## Table of minimum optical phonon frequency, net spin moment per atom and maximum zone-centre phonon frequency without LO shift for crystals that contain manganese

The workflow computed minimum optical phonon frequency, net spin moment per atom and maximum zone-centre phonon frequency without LO shift for 6 crystals that contain manganese. It used r2SCAN as the method and VASP 6.6.1 as the program. The results are collected in the following table.

```
crystal      structure  min. optical phonon at Γ (cm⁻¹)  net moment per atom (μB)  max. phonon at Γ, no LO shift (cm⁻¹)
Ba2MnWO6         Fm-3m                             89.8                      0.50                                 805.9
MnPbO3        P6_3/mmc                            −76.6                      0.60                                 691.6
MnAlFe2        Heusler                            153.7                      1.91                                 321.9
MnNiSb    half-Heusler                            181.1                      1.35                                 230.8
MnInNi2        Heusler                            161.9                      1.22                                 226.8
CaMn2Sb2         P-3m1                             64.5                      0.00                                 213.5
```

Of all crystals in the table, MnAlFe2 has the largest net spin moment per atom, with 1.91 μB. CaMn2Sb2 has the smallest, with 0.00 μB. Sorting by minimum optical phonon frequency gives a rough picture of the net spin moment per atom. Crystals with a higher minimum optical phonon frequency mostly also have a larger net spin moment per atom. The tendency does not hold for every pair. For Ba2MnWO6, the minimum optical phonon frequency is higher than for MnPbO3 (89.8 cm⁻¹ and −76.6 cm⁻¹), but the net spin moment per atom is smaller (0.50 μB and 0.60 μB).

Negative entries in the phonon table denote imaginary frequencies. An imaginary frequency means the structure is not stable in this form.